### Band gaps for a set of crystals that contain sulfur

The band gaps of 13 crystals that contain sulfur were computed with VASP, using optB86b-vdW, and are shown in the following table. The calculations used structures that had first been relaxed with PBEsol. Unlike the other columns, the mean atomic mass is taken from the formula, not from the calculations.

```
crystal,structure,mean atomic mass (u),band gap (eV)
BaCaS2,R-3m,60.4,1.94
Li2TaNbS6,R3,48.0,0.95
In2S3,Imm2,65.2,0.77
MgCu2SnS4,I-4,49.8,0.36
GaCuTeS,I2_12_12_1,73.2,0.30
PbS,rock salt,119.6,0.29
Pb4Se3S,Pmmm,137.2,0.19
CuAsS,Pnma,56.8,0.00
NaMoSO,R3m,41.7,0.00
MnHg2S3,I-4m2,92.0,0.00
Ge5Se3S2,Immm,66.4,0.00
PtSnTe2S2,P2/m,105.5,0.00
TiMo2SnS8,C2/m,51.2,0.00
```

In this table, the band gap and the mean atomic mass show no clear relation.